Table of densities of states near the Fermi level for crystals that contain tellurium

The densities of states near the Fermi level given here for 8 crystals that contain tellurium are calculated values (vdW-DF-cx, SIESTA 5.4.2). All crystal structures were relaxed beforehand with r2SCAN+D3(BJ). The column of mean atomic masses follows from the formulas and requires no calculation of the crystals.

| crystal | mean atomic mass (u) | DOS within 0.2 eV of the Fermi level (states/eV per atom) |
|---|---|---|
| Sb2Te (P-3m1) | 123.7 | 0.066 |
| ZrSnTe4 (P-3m1) | 120.1 | 0.330 |
| NbTlTe2Se2 (P-6m2) | 118.4 | 1.108 |
| TiTe2 (P6_3/mmc) | 101.0 | 0.523 |
| YNbTe2Se2 (P-6m2) | 99.2 | 0.962 |
| NbGaTe2Se2 (P-6m2) | 96.0 | 1.136 |
| ScNbTe2Se2 (P-6m2) | 91.8 | 0.992 |
| NbAlTe2Se2 (P-6m2) | 88.8 | 1.119 |

Of the crystals in the table, NbGaTe2Se2 has the highest density of states near the Fermi level (1.136 states/eV per atom) and Sb2Te the lowest density of states near the Fermi level (0.066 states/eV per atom). For most pairs of crystals in the table, the one with the higher mean atomic mass has the lower density of states near the Fermi level. Although the mean atomic mass of NbTlTe2Se2 (118.4 u) is higher than that of YNbTe2Se2 (99.2 u), the density of states near the Fermi level of NbTlTe2Se2 (1.108 states/eV per atom) is higher than that of YNbTe2Se2 (0.962 states/eV per atom).